The table lists the minimum direct gaps of 9 crystals that contain oxygen, calculated with HSE06@PBE in GPAW. Crystal structures were relaxed beforehand with rev-vdW-DF2. The column of mean atomic mass is obtained directly from the composition.

<table>
<tr><th>crystal</th><th>mean atomic mass (u)</th><th>minimum direct gap (eV)</th></tr>
<tr><td>SrSn3O4 (Cm)</td><td>63</td><td>1.47</td></tr>
<tr><td>BaSn3O4 (Cm)</td><td>70</td><td>1.49</td></tr>
<tr><td>ZnSnO2 (Pmm2)</td><td>54</td><td>1.94</td></tr>
<tr><td>CdSnO2 (Cm)</td><td>66</td><td>2.11</td></tr>
<tr><td>NbSn2SbO6 (Pmm2)</td><td>55</td><td>2.14</td></tr>
<tr><td>MoBr2O2 (Cc)</td><td>58</td><td>2.32</td></tr>
<tr><td>GePbO2 (Cmc2_1)</td><td>78</td><td>2.57</td></tr>
<tr><td>Sb2O3 (Pccn)</td><td>58</td><td>2.84</td></tr>
<tr><td>HfSnO3 (R-3)</td><td>69</td><td>4.20</td></tr>
</table>

The data show no systematic dependence of mean atomic mass on minimum direct gap. Extremes of minimum direct gap: maximum 4.20 eV (HfSnO3), minimum 1.47 eV (SrSn3O4).